For 16 crystals that contain sulfur, the volume per atom, band gap and minimum optical phonon frequency given here were calculated with PBE, using the unnamed plane-wave code.

| crystal | structure | volume per atom (Å³) | band gap (eV) | min. optical phonon at Γ (cm⁻¹) |
|---|---|---|---|---|
| Sr6CSN2 | P4/mmm | 25.47 | 0.0 | -159.29 |
| CdHgTeS | P3m1 | 31.26 | 0.0 | 21.90 |
| La4NiS6O | P6_3mc | 21.95 | 0.7 | 12.86 |
| Zn2PbSe2S | P-3m1 | 21.53 | 0.0 | -116.45 |
| GeBiSbS4 | I-4m2 | 24.26 | 0.0 | -189.20 |
| VSnS4 | Imma | 22.06 | 0.0 | -139.01 |
| Pb7SeS6 | C2/m | 27.53 | 0.5 | 29.88 |
| Ga2S3 | R-3c | 18.73 | 0.3 | 67.35 |
| Ge2SeS | R-3m | 21.35 | 0.0 | -107.81 |
| WS3 | P6/mmm | 28.03 | 0.0 | -118.00 |
| Ba2H3S6N | P-62m | 22.24 | 0.6 | -53.74 |
| Ga2S3 | R-3 | 19.40 | 0.2 | 67.63 |
| Cd2TeS | P4/mmm | 24.94 | 0.0 | -65.48 |
| CaSO4 | F-43m | 25.88 | 5.0 | -29.94 |
| TiSn3S8 | R-3m | 23.56 | 0.6 | -64.07 |
| Zn3Cd2Te2S3 | R3m | 26.16 | 0.0 | 25.28 |

Comparing the band gap with the volume per atom across the table reveals no evident trend. A mean volume per atom of 27.45 Å³ is found for the 3 entries that contain cadmium, compared with 23.23 Å³ for the rest of the table. The volume per atom ranges from 18.73 Å³ for Ga2S3 (R-3c) to 31.26 Å³ for CdHgTeS. The phonon frequencies are listed in the table. By convention, an imaginary frequency is given as a negative number, and any such frequency shows that the structure is unstable in this form.